Calculated bulk modulus and Grüneisen parameter of crystals of space group Pnma

Calculations with UPET 0.3.1 at the PET-OMAD-S level have now been completed for 10 crystals of space group Pnma, and the table gives their bulk modulus and Grüneisen parameter.

```
crystal  bulk modulus (GPa)  Grüneisen parameter at 300 K
Sr2Si                    29                          1.11
HfPtSi                  187                          2.03
Mg2Ge                    51                          1.77
NbPdSi                  192                          2.10
Ba2Si                    24                          1.16
TiB                     186                          1.27
HfRuSi                  187                          1.86
SrH2                     39                          1.28
BaH2                     29                          1.05
Ca2Si                    37                          1.42
```

In general, the Grüneisen parameter is larger where the bulk modulus is higher, with some exceptions. Against this trend, TiB has a higher bulk modulus than Ca2Si (186 GPa and 37 GPa), but its Grüneisen parameter of 1.27 is smaller than the 1.42 of Ca2Si. For Ca2Si 1.42, Sr2Si 1.11, Ba2Si 1.16, the Grüneisen parameter goes up at some steps and down at others as one element moves down its group.